Below are the formation energy, density and volume per atom of 7 crystals that contain lithium. The calculations used SevenNet-l3i5 as implemented in SevenNet 0.13.0.

```
crystal       structure  formation energy (eV/atom)  density (g/cm³)  volume per atom (Å³)
LiPd2Sn         Heusler                       -0.65             8.74                16.073
LiAuO2             C2/c                       -0.83             7.22                13.556
K2NaLiTa4O12       Amm2                       -2.65             6.57                12.935
LiZn13            Fm-3c                       -0.03             6.23                16.323
LiYZrHfO6           I-4                       -3.11             5.82                13.164
KLiNb2O6             C2                       -2.42             3.72                14.620
Li5Br4Cl         I4/mmm                       -1.66             3.19                20.306
```

Compared pair by pair, the crystal whose formation energy is higher usually has the larger volume per atom too. The tendency does not hold for LiPd2Sn and Li5Br4Cl. Although LiPd2Sn has a higher formation energy (-0.65 eV/atom against -1.66 eV/atom), its volume per atom of 16.073 Å³ is smaller than the 20.306 Å³ of Li5Br4Cl.

For the 4 entries that contain oxygen, the mean volume per atom comes to 13.569 Å³. The other entries average 17.567 Å³. Of all entries, Li5Br4Cl has the largest volume per atom (20.306 Å³) and K2NaLiTa4O12 the smallest volume per atom (12.935 Å³).